**Calculated density, effective hole mass and volume per atom of crystals of space group C2/m**

For 12 crystals of space group C2/m, the density, effective hole mass and volume per atom were computed with PBE. The program used was Quantum ESPRESSO. The table summarises the results. The column of mean atomic masses requires no calculation of this kind, since it is determined by the formula alone. PBE usually gives volumes slightly larger than measured ones, and so densities that are slightly too low. Not every crystal in this list is known to be makeable. Calculations of this kind cannot decide that, and some of these crystals exist only on paper.

| crystal | mean atomic mass (u) | density (g/cm³) | hole mass (mₑ) | volume per atom (Å³) |
|---|---|---|---|---|
| TiO2 | 27 | 3.629 | 3.7 | 12.180 |
| YSc2Al2N5 | 30 | 4.561 | 0.4 | 11.026 |
| SiGeSn2O8 | 39 | 6.047 | 1.5 | 10.666 |
| ScInO3 | 42 | 5.348 | 2.8 | 12.904 |
| AlGa3In2N6 | 46 | 7.135 | 0.6 | 10.663 |
| ScInN2 | 47 | 6.364 | 0.8 | 12.250 |
| Rb2MoO4 | 47 | 3.676 | 4.2 | 21.354 |
| Y6ScInN8 | 50 | 5.918 | 0.5 | 14.123 |
| LaYCu2O4 | 52 | 5.123 | 2.0 | 16.973 |
| NaCrSe2 | 58 | 4.599 | 0.5 | 21.026 |
| NaAg4Br5 | 85 | 5.582 | 0.8 | 25.405 |
| Mg3SnPb2Se6 | 90 | 5.948 | 0.2 | 25.123 |

Among these crystals, the volume per atom is largest for NaAg4Br5 and smallest for AlGa3In2N6, with values of 25.405 Å³ and 10.663 Å³ respectively. In most cases, a crystal whose volume per atom is larger also has a mean atomic mass that is higher. The trend does not hold for TiO2 and AlGa3In2N6. Although the volume per atom of TiO2 is larger (12.180 Å³ compared with 10.663 Å³), its mean atomic mass of 27 u is lower than the 46 u of AlGa3In2N6. If we separate the 4 crystals that contain nitrogen from the rest, we find an average volume per atom of 12.015 Å³ for this group and 18.204 Å³ for the remaining crystals.